**Calculated mean nearest-neighbour distance and formation energy of crystals that contain cobalt**

We ran MACE-MPA-0 calculations in MACE for 8 crystals that contain cobalt. The table gives the resulting mean nearest-neighbour distance and formation energy for each of them.

| crystal | mean nearest-neighbour distance (Å) | formation energy (eV/atom) |
|---|---|---|
| MnCoTeSe (P3m1) | 2.5791 | -0.165 |
| CoSi (Pmmn) | 2.3375 | -0.424 |
| ZrCoSi2Ge2 (R3m) | 2.4139 | -0.340 |
| CoW3 (Fm-3m) | 2.6804 | 0.229 |
| CoSb2 (Pa-3) | 2.5699 | -0.071 |
| FeCo (Cmmm) | 2.4540 | -0.008 |
| TiCo2 (cubic Laves) | 2.5030 | -0.307 |
| Li4Co3MoP4 (Amm2) | 2.3721 | -0.637 |

There is a general tendency for a larger mean nearest-neighbour distance to come with a higher formation energy, with some exceptions. Not every crystal fits, though. FeCo has a formation energy of -0.008 eV/atom against -0.165 eV/atom for MnCoTeSe, but its mean nearest-neighbour distance, at 2.4540 Å, is smaller than the 2.5791 Å of MnCoTeSe. The largest mean nearest-neighbour distance belongs to CoW3 and the smallest mean nearest-neighbour distance to CoSi, with 2.6804 Å and 2.3375 Å respectively.